### Calculated substitution energy, distance to the site's neighbours and change in volume per atom for aluminium-doped crystals

This section reports calculated values of the substitution energy, distance to the site's neighbours and change in volume per atom for 10 aluminium-doped crystals. All calculations were carried out in UPET at the PET-OMat-S level.

| crystal | crystal structure | defect | substitution energy (eV) | mean distance to neighbours (Å) | change in volume (%) |
|---|---|---|---|---|---|
| PbO2 | P4_2/mnm | Al-doped, cell of 24 atoms | −3.19 | 1.9812 | −5.001 |
| CdGeP2 | R3m | Al-doped, cell of 28 atoms | −1.00 | 2.4548 | −0.805 |
| GaCuSe2 | P3m1 | Al-doped, cell of 36 atoms | −0.53 | 2.4685 | −0.185 |
| Ga2S3 | Cc | Al-doped, cell of 40 atoms | −0.98 | 2.2854 | −0.080 |
| Mg3ZnO4 | Pm-3m | Al-doped, cell of 64 atoms | −2.35 | 1.9612 | −0.068 |
| IrSi | Pnma | Al-doped, cell of 32 atoms | 0.11 | 2.6091 | 0.033 |
| Ba3Zn2Au2P4 | P-3m1 | Al-doped, cell of 44 atoms | −0.20 | 2.4934 | 0.161 |
| Si2Ge3C | P3m1 | Al-doped, cell of 24 atoms | 0.41 | 2.3990 | 0.306 |
| TiSiC2 | P3m1 | Al-doped, cell of 36 atoms | 0.58 | 2.0518 | 0.573 |
| Ni2Si | Pnma | Al-doped, cell of 24 atoms | 0.63 | 2.5712 | 1.400 |

Of all crystals listed, Al-doped Ni2Si shows the highest substitution energy (0.63 eV). At the other end of the range stands Al-doped PbO2, with −3.19 eV. The data suggest that change in volume per atom and substitution energy are linked, in the sense that a higher substitution energy is mostly found together with a larger change in volume per atom.

A counterexample is provided by Al-doped Mg3ZnO4 and Al-doped GaCuSe2. The former has the larger change in volume per atom, −0.068 % as opposed to −0.185 %, but the lower substitution energy, −2.35 eV as opposed to −0.53 eV. The 4 crystals that contain silicon have a mean substitution energy of 0.43 eV, compared with −1.38 eV for the remaining ones.

Each defect is taken as neutral. The energies assume that atoms are exchanged with the pure elements.